# Computed volume per atom, formation energy and density of crystals that contain mercury

The table lists 18 crystals that contain mercury together with their volume per atom, formation energy and density, calculated with PBEsol in Quantum ESPRESSO 7.5.

```
crystal	structure	volume per atom (Å³)	formation energy (eV/atom)	density (g/cm³)
Hg2PI	R3m	31.25	-0.1070	7.43
MnHgTe2	Cm	31.92	-0.0258	6.64
Hg3Te2S	P-3m1	24.80	-0.0360	9.92
CdHg4Te5	R3m	34.69	-0.1708	7.43
La3CdHg2	P-3m1	28.44	-0.4708	9.05
Cr12CdHgGe2	Fm-3	12.45	0.1777	9.02
Hg4Se3S	P3m1	28.06	-0.1785	7.92
CdHg3Te3Se	P4/mmm	26.10	-0.1119	9.35
Ba2MnHgO4	P4/mmm	17.83	-2.0547	6.92
Cd2Hg2Te3S	Pm	32.02	-0.2517	6.75
HgPbTe2	P-4m2	40.38	-0.0663	6.82
Hg2SeS	Pmc2_1	27.16	-0.1793	7.83
Ba2HgPdO4	P4/mmm	19.10	-1.5908	7.02
Cd2HgTe3	Pm	34.49	-0.2823	6.49
MnHgTe2	P-4m2	32.28	-0.0119	6.57
Mg5Hg	P2/m	21.68	-0.1042	4.11
HgGeO3	R-3c	10.75	-1.0673	9.93
KNaHgTe2	P-4m2	36.34	-0.4171	4.73
```

With respect to the formation energy, the extremes are Cr12CdHgGe2 at 0.1777 eV/atom and Ba2MnHgO4 at -2.0547 eV/atom. No systematic dependence of the volume per atom on the formation energy can be discerned among the crystals listed. The 3 crystals that contain oxygen have a mean formation energy of -1.5709 eV/atom. For the remaining crystals the mean is -0.1491 eV/atom.